# Numerical results for films that contain scandium: mean nearest-neighbour distance, work function, surface energy and density of states near the Fermi level

The following table holds the mean nearest-neighbour distance, work function, surface energy and density of states near the Fermi level of 18 films that contain scandium. The values come from calculations in Quantum ESPRESSO 7.5 with PBE.

```
crystal          crystal structure    film  mean nearest-neighbour distance (Å)  work function (eV)  surface energy (J/m²)  DOS within 0.2 eV of the Fermi level (states/eV per atom)
ScN(001)                 rock salt  20.3 Å                                2.226               3.589                    1.2                                                        0.0
ScP(001)                 rock salt  10.6 Å                                2.617               4.381                    0.7                                                        0.1
ScHf4N5(001)                  I4/m   9.0 Å                                2.172               2.152                    1.5                                                        0.3
Sc2Te2Se(11-20)              P-6m2   6.5 Å                                2.716               4.134                    0.6                                                        0.4
ScVC2(11-20)                  R-3m   7.7 Å                                2.057               3.828                    2.5                                                        0.4
ScNbB2(100)                 Pmn2_1   6.3 Å                                2.046               3.522                    2.5                                                        0.5
ScTaGe4(110)                  F222   6.7 Å                                2.592               4.407                    1.2                                                        0.5
ScAlAs2(11-20)                R-3m   5.7 Å                                2.612               4.123                    1.0                                                        0.5
ScNi2Si2(100)               I4/mmm   3.8 Å                                2.306               4.498                    1.8                                                        0.7
ScV2BrN2(11-20)              P-6m2   6.2 Å                                2.045               3.549                    0.6                                                        0.7
ScRu(110)                CsCl type  11.3 Å                                2.739               4.047                    1.8                                                        0.9
LiSc2Ga2(100)               P4/mbm  10.3 Å                                2.721               3.463                    1.3                                                        1.0
Sc2Al(10-10)              P6_3/mmc  12.7 Å                                2.879               3.697                    1.4                                                        1.0
LiSc2Pt(110)               Heusler   9.3 Å                                2.759               3.717                    1.2                                                        1.0
ScCu(110)                CsCl type   4.6 Å                                2.611               3.470                    1.2                                                        1.1
La3ScIn2(10-10)              P-3m1   9.6 Å                                3.240               3.235                    0.9                                                        1.2
Sc2Pb(10-10)              P6_3/mmc  13.3 Å                                3.010               3.517                    1.0                                                        1.6
ScHf3(0001)               P6_3/mmc   7.6 Å                                3.062               4.143                    1.7                                                        1.9
```

The density of states near the Fermi level ranges from 0.0 states/eV per atom for ScN(001) to 1.9 states/eV per atom for ScHf3(0001). Ordering the crystals by mean nearest-neighbour distance shows that the density of states near the Fermi level is generally higher where the mean nearest-neighbour distance is larger. ScP(001) and ScV2BrN2(11-20) depart from this tendency. The mean nearest-neighbour distance of ScP(001) is larger (2.617 Å against 2.045 Å), but its density of states near the Fermi level is lower (0.1 states/eV per atom against 0.7 states/eV per atom). A further exception concerns Sc2Te2Se(11-20) and ScNi2Si2(100): Sc2Te2Se(11-20) has the larger mean nearest-neighbour distance (2.716 Å against 2.306 Å), yet its density of states near the Fermi level is lower (0.4 states/eV per atom against 0.7 states/eV per atom). Splitting the table gives 3 crystals that contain nitrogen, with a mean density of states near the Fermi level of 0.3 states/eV per atom. The other crystals average 0.9 states/eV per atom. ScP(001) and ScCu(110) have nearly the same mean nearest-neighbour distance (2.617 Å and 2.611 Å) but clearly different densities of states near the Fermi level (0.1 states/eV per atom and 1.1 states/eV per atom).